Calculations with PBEsol, carried out in VASP 6.6.1, provided the mean nearest-neighbour distance and maximum atomic spin moment of the 12 sheets that contain oxygen given in the table.

```
crystal     mean nearest-neighbour distance (Å)  max. spin moment of an atom (μB)
CoO2                                      1.853                               0.8
CuMoTeO6                                  1.857                               0.6
CrNiO4                                    1.879                               1.8
HfVO4                                     1.966                               1.0
CuSnO2                                    1.999                               0.2
CrClO                                     2.079                               2.8
VCrCl2O2                                  2.082                               2.9
Cr3InCl4O4                                2.108                               2.9
CrBrO                                     2.127                               2.8
ScFeCl2O2                                 2.160                               3.8
Cr4SBr4O3                                 2.172                               2.9
Cr4S3Br4O                                 2.281                               2.9
```

The largest maximum atomic spin moment in the table is found for ScFeCl2O2, at 3.8 μB, and the smallest for CuSnO2, at 0.2 μB. In general, a larger maximum atomic spin moment is accompanied by a larger mean nearest-neighbour distance. This trend is not followed by CoO2 and CuSnO2. For CoO2, the maximum atomic spin moment is 0.8 μB and the mean nearest-neighbour distance is 1.853 Å, while for CuSnO2 they are 0.2 μB and 1.999 Å. Thus the maximum atomic spin moment of CoO2 is larger, but its mean nearest-neighbour distance is smaller. VCrCl2O2 and CrBrO constitute a further exception. The maximum atomic spin moment of VCrCl2O2 (2.9 μB) is larger than that of CrBrO (2.8 μB), but its mean nearest-neighbour distance (2.082 Å) is smaller than that of CrBrO (2.127 Å). A mean maximum atomic spin moment of 3.1 μB is obtained for the 4 crystals that contain chlorine, compared with 1.6 μB for the rest.